### Results for crystals that contain gold: Fermi velocities

The table below lists the Fermi velocities of 10 crystals that contain gold, as calculated with HSE06 in the unnamed plane-wave code. The geometries entering the workflow had already been relaxed using r2SCAN, not the method of the property calculations. Unlike the other columns, the mean atomic mass comes from the formula of each crystal rather than from the calculations.

```
crystal,structure,mean atomic mass (u),mean Fermi velocity (×10⁵ m/s)
HfAu2,I4/mmm,190.81,3.3
TaAu,P4/nmm,188.96,3.9
TiAu,P4/nmm,122.42,5.4
InAu2Pd,P4/mmm,153.79,8.7
CoAuSn2,P-3m1,123.33,8.9
Au3Pt,P-6m2,196.50,10.8
AuSn,P2_1/m,157.84,11.5
AuSn,Cmcm,157.84,11.5
AuSn,CsCl type,157.84,14.0
InAg2Au,P4/mmm,131.88,14.0
```

If the crystals that contain tin are taken separately, their 4 values of Fermi velocity average 11.5 ×10⁵ m/s, whereas the others average 7.7 ×10⁵ m/s. No clear connection between the mean atomic mass and the Fermi velocity can be seen in these results.